Calculated values of effective electron mass and minimum direct gap for 6 sheets that contain tellurium are given below. All runs used LDA in SIESTA. Geometry: relaxed with r2SCAN+D3(BJ) prior to the calculations recorded here.

| crystal | form | electron mass (mₑ) | minimum direct gap (eV) |
|---|---|---|---|
| GaTeCl | 3 layers | 0.22 | 2.26 |
| MoTeSe | 2 layers | 0.60 | 0.73 |
| InTe | 3 layers | 0.11 | 0.74 |
| In2TeSe | 2 layers | 0.13 | 0.93 |
| GaIn3Te4 | single layer | 0.16 | 1.42 |
| Ga3In3Te2Se4 | 2 layers | 0.13 | 1.03 |

Across these crystals, the effective electron mass showed no clear dependence on the minimum direct gap. Of the crystals in the table, GaTeCl had the largest minimum direct gap (2.26 eV) and MoTeSe the smallest minimum direct gap (0.73 eV). The 3 crystals that contain gallium had a mean minimum direct gap of 1.57 eV. The others had a mean of 0.80 eV. Similar minimum direct gap did not mean similar effective electron mass here. For MoTeSe and InTe the minimum direct gap was 0.73 eV and 0.74 eV, while the effective electron mass was 0.60 mₑ and 0.11 mₑ.